# Point defects in crystals that contain cobalt: calculated distance to the site's neighbours and change in volume per atom

Calculated values of the distance to the site's neighbours and change in volume per atom are reported here for 9 point defects in crystals that contain cobalt. All calculations were carried out in UPET 0.3.1 at the PET-OMat-S level.

```
crystal,crystal structure,defect,mean distance to neighbours (Å),change in volume (%)
TaAlCoRu,P4mm,"Ni-doped, cell of 32 atoms",2.82,-0.620
Co4WMo3,P-6m2,6.25% Pt,2.71,1.069
Al5Co2,C2/m,12.5% Fe,2.66,0.023
Mn2CoNiP2,P2_1/m,25% Fe,2.62,-0.858
CoNiSi4,R-3m,6.25% As,2.59,1.701
FeCo,CsCl type,12.5% Sc,2.57,4.154
Co4Cu3,P3m1,12.5% Ni,2.51,-0.048
CoNi2S4,spinel,"Al-doped, cell of 28 atoms",2.26,3.206
Fe3CoB4,Pm,12.5% P,2.01,4.556
```

The smallest change in volume per atom was calculated for Mn2CoNiP2 with 25% Fe and the largest for Fe3CoB4 with 12.5% P, with values of -0.858 % and 4.556 % respectively. A tendency is seen for the change in volume per atom to fall as the distance to the site's neighbours rises: a larger distance to the site's neighbours mostly goes with a smaller change in volume per atom.

An exception is found in Co4WMo3 with 6.25% Pt and Mn2CoNiP2 with 25% Fe: the distance to the site's neighbours of Co4WMo3 with 6.25% Pt is larger (2.71 Å against 2.62 Å), yet its change in volume per atom is larger (1.069 % against -0.858 %). The distance to the site's neighbours is nearly the same for CoNiSi4 with 6.25% As (2.59 Å) and FeCo with 12.5% Sc (2.57 Å), but the change in volume per atom differs clearly: 1.701 % against 4.154 %.